## Computed densities of states near the Fermi level for crystals of two elements

For 6 crystals of two elements, we calculated the densities of states near the Fermi level with PBE+D3(BJ) in CP2K, and the results are collected in the table below. Structural relaxation had been carried out beforehand with PBE. Unlike the other columns, the mean atomic mass is obtained from the formula rather than from the calculations.

| crystal | mean atomic mass (u) | DOS within 0.2 eV of the Fermi level (states/eV per atom) |
|---|---|---|
| Li2Mg (Cmcm) | 12.7 | 0.46 |
| BaSi2 (I4/mmm) | 64.5 | 0.38 |
| Ag2I3 (R-3c) | 119.3 | 1.14 |
| CuO (P4_2/mmc) | 39.8 | 0.54 |
| Si3Sn2 (Imm2) | 64.3 | 0.06 |
| Ag3Sn (Pmmn) | 110.6 | 0.27 |

Of all entries, Ag2I3 has the highest density of states near the Fermi level (1.14 states/eV per atom) and Si3Sn2 the lowest (0.06 states/eV per atom). The mean atomic mass and the density of states near the Fermi level do not appear to be related in any systematic way here.